# Computed band gap on the k-point mesh and maximum atomic spin moment of crystals that contain rubidium

The band gap on the k-point mesh and maximum atomic spin moment given here for 11 crystals that contain rubidium were obtained by calculation, using r2SCAN as implemented in VASP. All crystal structures in this set come from an earlier relaxation with PBE+U. Gaps under 0.1 eV are given as zero. Please keep in mind that the mean atomic mass follows from the formula alone and did not come out of the calculations.

```
crystal      structure  gap on the k-point mesh (eV)  max. spin moment of an atom (μB)  mean atomic mass (u)
RbMgCrF7          Cmcm                           1.6                              2.07                  29.5
RbK2Mn2O4         Cmcm                           0.0                              3.47                  37.5
RbScCoF6          Imma                           1.8                              2.76                  33.7
Rb2KNi2O4         Cmcm                           0.2                              0.52                  43.5
Rb2K2Ni3O6        C2/m                           0.0                              0.50                  40.1
Rb6V2O7         P2_1/c                           0.5                              0.87                  48.4
Rb2Na4Ni2O5   P4_2/mnm                           1.0                              1.35                  35.4
CsRbCrF6          Cmcm                           0.7                              1.96                  42.7
CsRb2Fe3F9    P6_3/mmc                           0.0                              3.68                  42.8
RbMnB3F12           Cm                           4.7                              4.66                  23.6
RbV3F10           Pmma                           0.8                              1.86                  30.6
```

The 3 crystals that contain potassium have a mean band gap on the k-point mesh of 0.1 eV, and the others one of 1.4 eV. In most cases, a crystal whose mean atomic mass is higher has a band gap on the k-point mesh that is smaller, although there are exceptions. Compare Rb6V2O7 with RbK2Mn2O4. Although Rb6V2O7 has the higher mean atomic mass (48.4 u, against 37.5 u for RbK2Mn2O4), its band gap on the k-point mesh of 0.5 eV is larger than the 0.0 eV of RbK2Mn2O4.